## Crystals of four elements: calculated maximum atomic spin moments

We consider 8 crystals of four elements. Their maximum atomic spin moments were calculated at the rev-vdW-DF2 level with VASP 6.6.1 and are listed in the table. The geometries were taken from a preceding relaxation with PBEsol. The mean atomic mass needs no calculation, since it follows from the chemical formula alone.

```json
[
  {"crystal": "LiMg6MnO8 (P4/mmm)", "mean atomic mass (u)": 21.0, "max. spin moment of an atom (μB)": 3.60},
  {"crystal": "LiFePO4 (Pnma)", "mean atomic mass (u)": 22.5, "max. spin moment of an atom (μB)": 3.58},
  {"crystal": "Ba2NiB6O12 (R-3)", "mean atomic mass (u)": 28.1, "max. spin moment of an atom (μB)": 1.62},
  {"crystal": "TiTa2AlCo8 (P3m1)", "mean atomic mass (u)": 75.7, "max. spin moment of an atom (μB)": 0.48},
  {"crystal": "Cr3Ag2TeS6 (P-62m)", "mean atomic mass (u)": 57.6, "max. spin moment of an atom (μB)": 0.71},
  {"crystal": "LiFeAsO4 (Pnma)", "mean atomic mass (u)": 28.8, "max. spin moment of an atom (μB)": 3.58},
  {"crystal": "Ti2Nb3CrN6 (P3m1)", "mean atomic mass (u)": 42.5, "max. spin moment of an atom (μB)": 2.16},
  {"crystal": "TiAlCo8Mo2 (P3m1)", "mean atomic mass (u)": 61.5, "max. spin moment of an atom (μB)": 0.75}
]
```

Crystals with a larger maximum atomic spin moment tend to have a lower mean atomic mass, although the trend is not strict. An example that departs from the trend is LiFeAsO4. Its maximum atomic spin moment of 3.58 μB lies above the 1.62 μB of Ba2NiB6O12, yet its mean atomic mass is higher: 28.8 u against 28.1 u. Among these crystals, LiMg6MnO8 has the largest maximum atomic spin moment, 3.60 μB, and TiTa2AlCo8 the smallest, 0.48 μB. A mean maximum atomic spin moment of 3.59 μB is found for the 3 crystals that contain lithium, compared with 1.14 μB for the rest.